Calculated elastic constant C11, maximum zone-centre phonon frequency without LO shift and bulk modulus of crystals that contain gallium

The elastic constant C11, maximum zone-centre phonon frequency without LO shift and bulk modulus of 14 crystals that contain gallium were computed with MACE, using MACE-MPA-0+D3(BJ), and are shown in the following table.

```
crystal	C11 (GPa)	max. phonon at Γ, no LO shift (cm⁻¹)	bulk modulus (GPa)
Ga2In2TeSe3 (P3m1)	63.01	268.48	28.3
AlGaIn3Sb5 (R3m)	79.68	300.48	47.8
Ga4CdSb4S (R3m)	90.67	305.30	53.7
Ga4InP5 (R3m)	136.77	376.45	79.8
Ga5AsP4 (R3m)	144.94	371.74	83.0
ScGaO3 (P3m1)	283.81	678.42	87.0
Al6GaP7 (R3m)	169.19	462.20	98.9
Al3GaS6 (R3)	171.54	389.03	102.9
Ga2InBiO6 (R3)	272.14	637.41	146.8
Y3GaO6 (R3)	257.29	596.75	147.4
Lu2YGaO6 (P-6m2)	250.91	691.45	153.1
ScGa5N6 (R3)	290.65	658.93	162.2
Lu2GaInO6 (P-6m2)	250.31	677.85	163.3
ScAlGaN3 (P3m1)	447.33	688.81	236.6
```

No crystal in the table exceeds the bulk modulus of ScAlGaN3, which is 236.6 GPa, and none falls below that of Ga2In2TeSe3, which is 28.3 GPa. In most cases, the crystals with a higher bulk modulus are also those with a higher maximum zone-centre phonon frequency without LO shift. Compare Y3GaO6 with ScGaO3. The bulk modulus of Y3GaO6 is higher (147.4 GPa against 87.0 GPa), while its maximum zone-centre phonon frequency without LO shift is lower (596.75 cm⁻¹ against 678.42 cm⁻¹), contrary to the tendency. We also find the tendency broken for Lu2GaInO6 relative to Lu2YGaO6. Even though the bulk modulus of Lu2GaInO6 is higher (163.3 GPa, against 153.1 GPa for Lu2YGaO6), the computed maximum zone-centre phonon frequency without LO shift of Lu2GaInO6, 677.85 cm⁻¹, is lower than the 691.45 cm⁻¹ obtained for Lu2YGaO6. The mean bulk modulus is 161.9 GPa for the 3 crystals that contain scandium and 100.5 GPa for all others.